# Results for crystals that contain indium: Drude plasma energy, elastic constant C11, volume per atom and product of resistivity and mean free path

Using VASP with PBE, I calculated the Drude plasma energy, elastic constant C11, volume per atom and product of resistivity and mean free path of 6 crystals that contain indium, and these are the values. The densities here come from PBE, which usually gives slightly too large volumes and therefore slightly too low densities.

```
crystal	structure	Drude plasma energy (eV)	C11 (GPa)	volume per atom (Å³)	resistivity × mean free path (×10⁻¹⁶ Ω m²)
ScInCu2	Heusler	4.8	127	16.6	13.354
LuIn3	Cu3Au type	6.5	82	24.6	11.153
ScIn3	Cu3Au type	6.1	87	23.4	10.738
In3Ni	P4/mmm	6.9	78	21.5	9.912
InPt3	Cu3Au type	4.8	257	16.6	9.803
ScInNi2	Heusler	5.2	163	15.5	9.370
```

InPt3 has the highest elastic constant C11 in the table (257 GPa), and In3Ni has the lowest elastic constant C11 (78 GPa). Crystals with a higher Drude plasma energy mostly have a lower elastic constant C11. This does not hold for ScInNi2 and ScInCu2. With 5.2 eV against 4.8 eV, ScInNi2 has the higher Drude plasma energy, yet its elastic constant C11 is higher: 163 GPa against 127 GPa.